Crystals of four elements, calculated volume per atom, density of states near the Fermi level, formation energy and density

The table below gives the volume per atom, density of states near the Fermi level, formation energy and density of 9 crystals of four elements, which I calculated with PBEsol in GPAW.

| crystal | structure | volume per atom (Å³) | DOS within 0.2 eV of the Fermi level (states/eV per atom) | formation energy (eV/atom) | density (g/cm³) |
|---|---|---|---|---|---|
| InAg7AuBi | Pm | 19.3 | 0.29 | 0.0324 | 11.0 |
| ZrHf3Si2Ge2 | Pm | 17.4 | 0.26 | −0.8350 | 9.9 |
| TiGeSnC | P3m1 | 18.2 | 0.69 | 0.4753 | 5.7 |
| Sr2TiBiO6 | P4/mmm | 14.0 | 0.10 | −2.4299 | 6.3 |
| NiPdSiGe | P4mm | 13.5 | 0.30 | −0.4036 | 8.2 |
| In2AgAu4Sn | Pmm2 | 20.0 | 0.32 | −0.1527 | 12.9 |
| La2AlRuO6 | P4/mmm | 11.4 | 0.35 | −2.7093 | 7.3 |
| CaCuSnO4 | I4mm | 11.6 | 0.11 | −1.5957 | 5.8 |
| SrHfRu4Si4 | C2/m | 16.2 | 0.50 | −0.6574 | 8.0 |

The volume per atom is largest for In2AgAu4Sn and smallest for La2AlRuO6. As a rule, a higher formation energy goes with a larger volume per atom in this table, with some exceptions. TiGeSnC goes against this. Its formation energy is higher than that of In2AgAu4Sn (0.4753 eV/atom against −0.1527 eV/atom), yet its volume per atom is smaller (18.2 Å³ against 20.0 Å³). NiPdSiGe and ZrHf3Si2Ge2 likewise go against the tendency. Although NiPdSiGe has the higher formation energy of the two, at −0.4036 eV/atom versus −0.8350 eV/atom for ZrHf3Si2Ge2, its volume per atom of 13.5 Å³ is smaller than that of ZrHf3Si2Ge2, which is 17.4 Å³. I find a mean volume per atom of 12.3 Å³ for the 3 crystals that contain oxygen and of 17.4 Å³ for the remainder.